Below are 16 crystals of space group P4/mmm with their density of states near the Fermi level and minimum optical phonon frequency. The values come from PBE calculations in CP2K 2026.2.

```
crystal,DOS within 0.2 eV of the Fermi level (states/eV per atom),min. optical phonon at Γ (cm⁻¹)
Ba2SbI,0.10,36
ZrHfC2,0.14,178
ZrTaC2,0.28,192
Al3Cu,0.29,115
NbMoGe4,0.34,118
Ga2Ag,0.35,45
ZrZn2In,0.36,19
CuSn,0.40,93
Al3Rh,0.40,94
TiGa2Ag,0.46,-143
LaPt2Sn,0.48,-31
TiAl2Ag,0.49,143
ZrAlC2,0.61,88
CoIrSi2,0.80,86
VRuSi2,0.84,86
IrRu,0.93,147
```

The density of states near the Fermi level ranges from 0.10 states/eV per atom for Ba2SbI to 0.93 states/eV per atom for IrRu. In this table the minimum optical phonon frequency and the density of states near the Fermi level show no clear relation. Negative values in the phonon table are to be read as imaginary frequencies. Their presence shows that the structure, as given, is unstable.